Values of band gap and effective electron mass for 12 crystals that contain fluorine are given below. They were computed with CP2K 2026.2 using PBE+D3(BJ). Input structures: relaxed with PBEsol. Mean atomic masses are obtained from the formulas and are independent of the calculations.

| crystal | structure | mean atomic mass (u) | band gap (eV) | electron mass (mₑ) |
|---|---|---|---|---|
| Ag4Cl3F | P4/mmm | 69.6 | 0.6 | 0.29 |
| GaF3 | ReO3 type | 31.7 | 3.9 | 0.42 |
| MgZn3F8 | Immm | 31.0 | 4.1 | 0.46 |
| Mg3CdH6F2 | Amm2 | 19.1 | 2.8 | 0.48 |
| AlGa3F12 | Im-3m | 29.0 | 4.5 | 0.48 |
| MgZnF4 | I4_1md | 27.6 | 4.7 | 0.49 |
| Na3AgF4 | Pm-3m | 31.6 | 1.1 | 0.50 |
| Mg3ZnF8 | Immm | 24.2 | 5.5 | 0.52 |
| RbLiF2 | C2/c | 32.6 | 6.5 | 0.54 |
| AlF3 | ReO3 type | 21.0 | 7.5 | 0.55 |
| Al3GaF12 | Im-3m | 23.7 | 6.1 | 0.62 |
| NaLiB2F8 | Amm2 | 17.0 | 8.2 | 0.67 |

Effective electron mass and band gap tend to rise together across the table. Na3AgF4 and MgZn3F8 do not follow this tendency. The effective electron mass of Na3AgF4 is larger (0.50 mₑ vs. 0.46 mₑ), yet its band gap is smaller than that of MgZn3F8 (1.1 eV vs. 4.1 eV). The largest value of effective electron mass belongs to NaLiB2F8 (0.67 mₑ), the smallest to Ag4Cl3F (0.29 mₑ).